Calculated degree of spin polarisation near the Fermi level, net spin moment per atom and density of states near the Fermi level of crystals of space group C2/m

The table below lists the degree of spin polarisation near the Fermi level, net spin moment per atom and density of states near the Fermi level of 13 crystals of space group C2/m, as they were calculated with PBE in VASP 6.6.1.

| crystal | degree of spin polarisation (%) | net moment per atom (μB) | DOS within 0.2 eV of the Fermi level (states/eV per atom) |
|---|---|---|---|
| Ca2VTeO6 | 100.00 | 0.100 | 0.4 |
| NaCoO2 | 95.10 | 0.500 | 0.6 |
| Cr3Te4 | 89.45 | 1.429 | 0.3 |
| CoPt | 66.08 | 1.135 | 1.0 |
| Fe4Co2NiPt | 62.03 | 1.847 | 0.9 |
| NiPt | 59.91 | 0.544 | 1.5 |
| Fe3CoNi2 | 59.88 | 1.758 | 0.9 |
| Fe2Ni3Pt3 | 55.09 | 1.064 | 1.1 |
| MnFeNi4Pt2 | 41.91 | 1.215 | 0.7 |
| Co4CuRu | 34.54 | 1.020 | 1.3 |
| Co3Ru | 18.57 | 1.043 | 1.7 |
| Mg2Cu3O5 | 18.29 | 0.059 | 0.5 |
| MnO | 8.94 | 1.802 | 0.6 |

The net spin moment per atom ranged from 0.059 μB for Mg2Cu3O5 to 1.847 μB for Fe4Co2NiPt. Across these crystals, the degree of spin polarisation near the Fermi level did not follow the net spin moment per atom in any recognisable way. Crystals that contain iron, of which there were 4, had a mean net spin moment per atom of 1.471 μB, compared with 0.848 μB for all others.